This table gives volume per atom and density for 17 crystals that contain nickel. The values are not measured. They were calculated with SevenNet-l3i5, using SevenNet 0.13.0. Only the mean atomic mass does not come from the calculations. It is computed from the formula.

```
crystal,structure,volume per atom (Å³),density (g/cm³),mean atomic mass (u)
LiNiIO6,P312,11.555,4.6,32.06
Al6CoNiCu4,P2/m,13.291,5.6,44.48
CoNi2TeO6,R3,10.838,6.1,39.99
CoNiPtSi6,Imm2,14.002,6.3,53.47
Ti2Al9NiPt3,R3,16.494,6.6,65.50
Ba2NiWO6,Fm-3m,13.791,7.4,61.32
NiSe,NiAs type,15.396,7.4,68.83
YCo2Ni2B,C222,12.377,7.5,55.83
Ni4SbAs3,Pmm2,15.280,7.9,72.66
In8NiCuAg2,P422,21.405,8.1,104.71
MnFe2Ni9,P-3m1,11.083,8.7,57.91
Zr3HfNi7Ge6,R-3m,14.307,8.9,76.40
Co5Ni4,I4/mmm,10.677,9.1,58.83
Co3Ni2Pd,P-3m1,11.708,9.5,66.77
Al4CoNiPt2,Pm,13.460,9.5,76.96
NiAg2Sn,Pmm2,17.148,9.5,98.29
Ni2BiSb,P-6m2,18.616,10.0,112.03
```

The table shows a tendency for the volume per atom to increase with the mean atomic mass. Some crystals do not fit this tendency. Co3Ni2Pd and CoNiPtSi6 do not follow this tendency. Co3Ni2Pd has the higher mean atomic mass (66.77 u against 53.47 u), but its volume per atom is smaller (11.708 Å³ against 14.002 Å³). The mean atomic mass of Ti2Al9NiPt3 is 65.50 u and that of Co3Ni2Pd is 66.77 u, almost the same. Their volumes per atom, 16.494 Å³ and 11.708 Å³, differ clearly.